Crystals of two elements: effective electron mass and effective hole mass

The effective electron mass and effective hole mass of 13 crystals of two elements were calculated with mBJ in VASP and are gathered in the table that follows. Before these calculations, each structure was relaxed with PBEsol. Unlike the other columns, the mean atomic mass comes from the formula alone and not from the calculations.

```
crystal,structure,mean atomic mass (u),electron mass (mₑ),hole mass (mₑ)
TiO2,I4_1/amd,26.62,0.840,1.9
Li2O,antifluorite,9.96,0.803,1.7
ZrO2,I4_1/amd,41.07,0.762,2.6
SiC,R3m,20.05,0.510,0.6
CaC2,I4/mmm,21.37,0.492,2.7
SiO2,rutile,20.03,0.451,1.4
BaTe,rock salt,132.47,0.430,0.5
Ga2O3,R-3c,37.49,0.320,1.6
Li3Sb,P6_3/mmc,35.65,0.319,0.5
AlSb,zinc blende,74.37,0.316,0.2
ZnS,R3m,48.72,0.268,0.6
ZnSe,R3m,72.18,0.192,0.4
GaAs,zinc blende,72.32,0.083,0.2
```

There is a broad tendency for the effective electron mass to follow the effective hole mass, so that a larger effective hole mass mostly comes with a larger effective electron mass. Not every pair follows it, however. For CaC2 the effective hole mass is 2.7 mₑ and for Li2O it is 1.7 mₑ, so CaC2 has the larger effective hole mass, but its effective electron mass of 0.492 mₑ is smaller than the 0.803 mₑ found for Li2O.